**Band gap and effective electron mass across crystals of space group R3 that contain oxygen**

Calculated band gap and effective electron mass for 18 crystals of space group R3 that contain oxygen follow. Method: PBEsol, program: VASP. Mean atomic mass follows directly from composition and needs no calculation.

```
crystal	mean atomic mass (u)	band gap (eV)	electron mass (mₑ)
ZnPbBi2O6	78.7	1.7	2.541
LaAlBi2O6	68.0	2.8	0.876
NiSiBi2O6	60.1	1.1	1.547
La2LuScO6	59.4	3.5	0.666
Al2Ga3Bi3O12	54.1	2.0	1.716
Lu4ScAl2GaO12	53.0	3.8	0.440
Sc2SnPbO6	51.2	2.3	0.752
ScGaIn6O12	49.8	1.7	0.209
Na2BiSbO6	47.3	0.7	0.691
SiGeSn2O6	43.4	2.0	0.879
Zn3TeO6	42.0	1.2	0.219
Nb2GeO6	39.4	2.0	2.782
Y2ScGaO6	38.8	4.1	0.502
CdPO3	38.3	1.3	1.526
KNaNb2O6	34.4	2.2	0.655
MgZn2O3	33.8	1.4	0.222
YAlO3	32.8	4.0	0.580
LiTi2InO6	31.3	3.4	2.586
```

Band gap and mean atomic mass show no clear relation in this table.